Calculated net spin moment per atom, density and band gap of crystals that contain oxygen

We ran r2SCAN calculations in VASP 6.6.1 for 12 crystals that contain oxygen. The table shows the resulting net spin moment per atom, density and band gap.

```
crystal     structure  net moment per atom (μB)  density (g/cm³)  band gap (eV)
MnSiO3            R-3                      0.00             4.60          3.586
Ba3Ta2NiO9      P-3m1                      0.13             7.96          3.006
Zn2Co3O8       P6_3mc                      0.23             5.68          0.440
Al2CuO4        spinel                      0.14             4.59          0.000
FeRuBi2O6          R3                      0.60             8.89          0.000
NaV2O4         spinel                      0.43             4.04          0.000
Ta2VMoO6           R3                      0.30             9.08          0.000
Ba2ZnOsO6       Fm-3m                      0.20             7.81          0.000
Na2IrO3          C2/m                      0.17             7.02          0.000
AlGaOs4O8       F-43m                      0.15            10.58          0.000
NbRuO4           Cmmm                      0.20             6.37          0.000
Sr2ZrRuO6        I4/m                      0.20             5.90          0.000
```

In density, NaV2O4 sits at the bottom with 4.04 g/cm³. AlGaOs4O8 sits at the top with 10.58 g/cm³. The band gap and the density show no clear relation in this table.